**Table of electron affinity, ionisation energy and band gap for films that contain gallium**

The table below covers 6 films that contain gallium. Its columns give the electron affinity, ionisation energy and band gap. None of these values was measured. They come from RPBE+D3 calculations in GPAW. We did not relax the structures with the same method. That step was done with PBEsol.

```
crystal	crystal structure	film	electron affinity (eV)	ionisation energy (eV)	band gap (eV)
GaInSbN(11-20)	P3m1	7.7 Å	4.069	4.292	0.2
GaIn2Sb3(11-20)	P3m1	4.5 Å	3.377	4.536	1.2
GaInAsN(11-20)	P3m1	7.5 Å	4.308	4.973	0.7
GaAlAs2(11-20)	R3m	4.0 Å	3.401	5.198	1.8
GaP(11-20)	wurtzite	11.5 Å	3.757	5.354	1.6
Ga2O3(0001)	R-3c	4.5 Å	3.636	6.098	2.5
```

The band gap spans a range from 0.2 eV for GaInSbN(11-20) to 2.5 eV for Ga2O3(0001). Crystals with a larger band gap tend to have a higher ionisation energy as well. The tendency does not always hold. For GaIn2Sb3(11-20) the band gap is 1.2 eV, for GaInAsN(11-20) it is 0.7 eV. The ionisation energy of GaIn2Sb3(11-20) is 4.536 eV, which is lower than the 4.973 eV of GaInAsN(11-20). The 3 crystals that contain indium have a mean band gap of 0.7 eV. For the others the mean is 2.0 eV.